**Table of density and volume per atom for crystals of space group P-6**

Listed below are the density and volume per atom of 14 crystals of space group P-6. All values were calculated with PET-OMAD-S in UPET.

| crystal | density (g/cm³) | volume per atom (Å³) |
|---|---|---|
| Ba2CuTe3 | 4.20 | 47.55 |
| Zr3Si3Sb8 | 6.77 | 23.34 |
| Ca3Ag3AsP2 | 5.46 | 19.61 |
| Zn3Ag3AsP2 | 7.27 | 16.67 |
| Pt6SiSn2 | 16.20 | 16.35 |
| Ti3Ir3Si2Ge | 10.84 | 14.45 |
| Ti3Co3SiGe2 | 7.00 | 13.02 |
| TaNbC2 | 10.32 | 11.99 |
| Ta3B3N8 | 7.39 | 11.03 |
| Ta2NbV3C6 | 8.58 | 10.96 |
| Nb3B3N8 | 4.58 | 10.96 |
| Ta3V2WC6 | 11.47 | 10.87 |
| NbAlWN3 | 9.01 | 10.62 |
| V3B3N8 | 3.70 | 9.53 |

For these crystals, density and volume per atom are not clearly related. Density is the mean atomic mass divided by the volume per atom. With mass in u and volume in Å³, multiplying by 1.6605 gives g/cm³. For V3B3N8 3.70 g/cm³, Nb3B3N8 4.58 g/cm³, Ta3B3N8 7.39 g/cm³, where only one element changes down a group, each step increases the density.

Calculations of this kind do not establish that each of these crystals can be prepared, and some are purely hypothetical.